### Table of densities of states near the Fermi level for crystals of space group P-3m1

This table holds calculated densities of states near the Fermi level for 7 crystals of space group P-3m1. The method is LDA, and the program is Elk 10.4.9. Structure relaxation was done separately, with rVV10. The mean atomic mass is read off the formula. It is not an output of the calculations.

```
crystal  DOS within 0.2 eV of the Fermi level (states/eV per atom)  mean atomic mass (u)
PtSnTe4                                                      0.534                137.36
PtSnSe4                                                      0.207                104.95
CrTe2                                                        0.567                102.40
NbSe2                                                        0.638                 83.62
AlInAs2                                                      0.454                 72.91
CrSe2                                                        0.657                 69.98
CrS2                                                         0.743                 38.71
```

Crystals with a higher density of states near the Fermi level mostly have a lower mean atomic mass. Compare CrTe2 and AlInAs2. The density of states near the Fermi level of CrTe2 is higher, 0.567 states/eV per atom against 0.454 states/eV per atom, but its mean atomic mass is higher: 102.40 u against 72.91 u. The density of states near the Fermi level ranges from 0.207 states/eV per atom for PtSnSe4 up to 0.743 states/eV per atom for CrS2. Averaged over the 3 crystals that contain chromium, the density of states near the Fermi level is 0.656 states/eV per atom. Over the remaining ones it is 0.458 states/eV per atom. CrS2 0.743 states/eV per atom, CrSe2 0.657 states/eV per atom, CrTe2 0.567 states/eV per atom. Going down the group, the density of states near the Fermi level falls at each step.